**Table of minimum direct gaps for crystals of three elements**

For 7 crystals of three elements, the table gives the minimum direct gaps as calculated in GPAW at the PBEsol+D3 level. These calculations start from structures relaxed with LDA. The column for mean atomic mass comes from the formula, not from the calculations.

```
crystal           minimum direct gap (eV)  mean atomic mass (u)
Al2GaN3 (P6_3mc)                      3.4                  27.6
Al4GaP5 (Imm2)                        1.5                  33.3
Al2GaP3 (P3m1)                        2.2                  36.1
InAlN2 (P3m1)                         1.0                  42.5
Al4GaAs5 (Imm2)                       1.4                  55.2
Al4GaSb5 (Imm2)                       1.2                  78.6
CsTlCl3 (Fm-3m)                       1.1                  88.7
```

Of all entries, Al2GaN3 has the largest minimum direct gap (3.4 eV) and InAlN2 the smallest minimum direct gap (1.0 eV). There is a tendency for the mean atomic mass to be lower when the minimum direct gap is larger. Al4GaSb5 and InAlN2 go against this tendency. Al4GaSb5 has the larger minimum direct gap (1.2 eV against 1.0 eV), yet its mean atomic mass is higher: 78.6 u against 42.5 u. The minimum direct gap decreases at every step of the series Al4GaP5 1.5 eV, Al4GaAs5 1.4 eV, Al4GaSb5 1.2 eV, where only one element changes down a group.